Table of aluminium-doped crystals with substitution energy, maximum atomic spin moment and change in volume per atom

The following table holds substitution energy, maximum atomic spin moment and change in volume per atom of 15 aluminium-doped crystals, as computed with r2SCAN in the unnamed plane-wave code.

\begin{tabular}{lrrrrr}
\hline
crystal & crystal structure & defect & substitution energy (eV) & max. spin moment of an atom (μB) & change in volume (\%) \\
\hline
Co2B & I4/mcm & Al-doped, cell of 24 atoms & 1.62 & 1.51 & 4.62 \\
Y2CN2O2 & P6\_3/mmc & Al-doped, cell of 42 atoms & 3.78 & 0.15 & 2.62 \\
Si3GeO8 & C2 & Al-doped, cell of 48 atoms & 2.83 & 0.17 & 1.79 \\
YScSi2O7 & C2 & Al-doped, cell of 33 atoms & 2.68 & 0.54 & 1.65 \\
Si3Ge2SnN8 & Pm & Al-doped, cell of 42 atoms & 0.67 & 0.23 & 1.25 \\
Co & hcp & Al-doped, cell of 36 atoms & -0.50 & 1.85 & 1.04 \\
FeNi & P4/mmm & Al-doped, cell of 32 atoms & -0.84 & 2.95 & 0.29 \\
GaFeCo2 & Heusler & Al-doped, cell of 32 atoms & -0.56 & 2.97 & -0.07 \\
Fe & fcc & Al-doped, cell of 27 atoms & -0.85 & 2.92 & -0.15 \\
MnCo2Ge & Heusler & Al-doped, cell of 32 atoms & -0.49 & 3.22 & -0.17 \\
TiNiO3 & R-3 & Al-doped, cell of 40 atoms & -3.60 & 1.59 & -0.75 \\
In4Co7Au & P2/m & Al-doped, cell of 24 atoms & -1.44 & 2.21 & -0.84 \\
Si3SnC4 & P-43m & Al-doped, cell of 64 atoms & -1.12 & 0.04 & -0.88 \\
Cd2SnO4 & Pbam & Al-doped, cell of 28 atoms & -1.03 & 0.18 & -2.79 \\
PbO2 & Pbcn & Al-doped, cell of 24 atoms & -3.47 & 0.48 & -4.18 \\
\hline
\end{tabular}

In this table the substitution energy and the maximum atomic spin moment show no clear relation.

We treat the defects as neutral and take their energies for atoms exchanged with the pure elements.